### Calculated mean nearest-neighbour distance, effective electron mass and density for crystals of two elements

Listed below are 17 crystals of two elements together with their mean nearest-neighbour distance, effective electron mass and density, as obtained from calculations with PBE+D3(BJ) in SIESTA. The column for mean atomic mass requires no calculation, since it is determined by the chemical formula.

| crystal | mean nearest-neighbour distance (Å) | electron mass (mₑ) | density (g/cm³) | mean atomic mass (u) |
|---|---|---|---|---|
| SrF2 (fluorite) | 2.510 | 0.5 | 4.3 | 41.9 |
| MgF2 (Pbcn) | 1.990 | 0.5 | 3.1 | 20.8 |
| SnS2 (Fd-3m) | 2.603 | 0.4 | 4.3 | 60.9 |
| MgCl2 (R-3m) | 2.521 | 0.4 | 2.4 | 31.7 |
| MgS (wurtzite) | 2.452 | 0.3 | 2.1 | 28.2 |
| CdCl2 (R-3m) | 2.661 | 0.4 | 4.1 | 61.1 |
| Li3Bi (Fm-3m) | 2.841 | 0.3 | 5.4 | 57.4 |
| SiO2 (Fd-3m) | 1.625 | 1.1 | 1.9 | 20.0 |
| Se5S (C2) | 2.409 | 0.1 | 4.8 | 71.2 |
| ZnCl2 (R-3m) | 2.480 | 0.4 | 3.6 | 45.4 |
| AlSb (zinc blende) | 2.675 | 0.3 | 4.2 | 74.4 |
| ZnO (wurtzite) | 1.990 | 0.2 | 5.6 | 40.7 |
| SiO2 (P6_222) | 1.627 | 1.4 | 2.4 | 20.0 |
| ZnF2 (Pbcn) | 2.022 | 0.4 | 4.9 | 34.5 |
| SiO2 (rutile) | 1.775 | 0.4 | 4.2 | 20.0 |
| AlN (wurtzite) | 1.892 | 0.4 | 3.2 | 20.5 |
| BP (zinc blende) | 1.966 | 0.3 | 3.0 | 20.9 |

The crystals Li3Bi and SiO2 (Fd-3m) mark the two ends of the range in mean nearest-neighbour distance, with 2.841 Å and 1.625 Å, respectively. In general, the mean atomic mass is higher where the mean nearest-neighbour distance is larger.

Against this tendency, MgCl2 has a larger mean nearest-neighbour distance than Se5S (2.521 Å and 2.409 Å) but a lower mean atomic mass (31.7 u and 71.2 u). The crystals MgS and Se5S have nearly the same mean nearest-neighbour distance (2.452 Å and 2.409 Å) but clearly different values of mean atomic mass (28.2 u and 71.2 u).